## Elastic constant C11, elastic constant C44, volume per atom and elastic constant C12 in crystals that contain manganese

For 7 crystals that contain manganese I give here the elastic constant C11, elastic constant C44, volume per atom and elastic constant C12. The values come from my own calculations with MACE-MPA-0, run in MACE 0.3.16.

\begin{tabular}{lrrrr}
\hline
crystal & C11 (GPa) & C44 (GPa) & volume per atom (Å³) & C12 (GPa) \\
\hline
SrMnCoAs2 (I-4m2) & 125.10 & 34.9 & 18.911 & 32.2 \\
MnFe2Co2Ni7 (P-4m2) & 282.35 & 132.7 & 11.283 & 142.5 \\
LiMnS2 (R-3m) & 85.90 & 26.2 & 15.957 & 25.3 \\
MnFeCoPt (P4mm) & 265.73 & 117.0 & 13.245 & 94.8 \\
Mn2InAu (P4/mmm) & 84.62 & 55.8 & 17.104 & 97.9 \\
Mg4MnO5 (I4/mmm) & 287.71 & 107.3 & 10.113 & 47.6 \\
Mn2Co3Ni3 (P-4m2) & 258.43 & 135.1 & 11.403 & 129.9 \\
\hline
\end{tabular}

Where one crystal has a higher elastic constant C44 than another, its elastic constant C12 is usually higher too. The elastic constant C12 of MnFeCoPt is lower than that of Mn2InAu (94.8 GPa against 97.9 GPa), even though MnFeCoPt has the higher elastic constant C44 (117.0 GPa against 55.8 GPa). No crystal here exceeds the elastic constant C12 of MnFe2Co2Ni7, which is 142.5 GPa, and none falls below that of LiMnS2, which is 25.3 GPa. Averaged over the 4 crystals that contain cobalt, the elastic constant C12 comes to 99.8 GPa, against 56.9 GPa for the rest.